For 9 elemental crystals, the table gives the Poisson's ratio, transverse speed of sound, shear modulus and longitudinal speed of sound calculated with revPBE in GPAW 26.7.0.

| crystal | structure | Poisson's ratio | transverse speed of sound (km/s) | shear modulus (GPa) | longitudinal speed of sound (km/s) |
|---|---|---|---|---|---|
| W | bcc | 0.29 | 2.81 | 148 | 5.13 |
| Au | fcc | 0.43 | 1.00 | 18 | 2.90 |
| Sn | diamond | 0.25 | 1.97 | 20 | 3.40 |
| Si | diamond | 0.21 | 5.25 | 62 | 8.66 |
| Pt | fcc | 0.39 | 1.65 | 55 | 3.87 |
| Ti | fcc | 0.34 | 2.86 | 37 | 5.86 |
| Nb | bcc | 0.42 | 1.80 | 27 | 4.88 |
| Ge | diamond | 0.22 | 2.83 | 39 | 4.70 |
| Ir | fcc | 0.24 | 3.15 | 217 | 5.35 |

With 5.25 km/s, Si has the highest transverse speed of sound listed, while Au has the lowest at 1.00 km/s. In most cases, the crystals whose longitudinal speed of sound is higher also have a higher transverse speed of sound. Compared with Ge, W has the higher longitudinal speed of sound (5.13 km/s against 4.70 km/s), yet its transverse speed of sound, at 2.81 km/s against 2.83 km/s, is lower. The 3 crystals that have the diamond structure have a mean transverse speed of sound of 3.35 km/s, the others one of 2.21 km/s.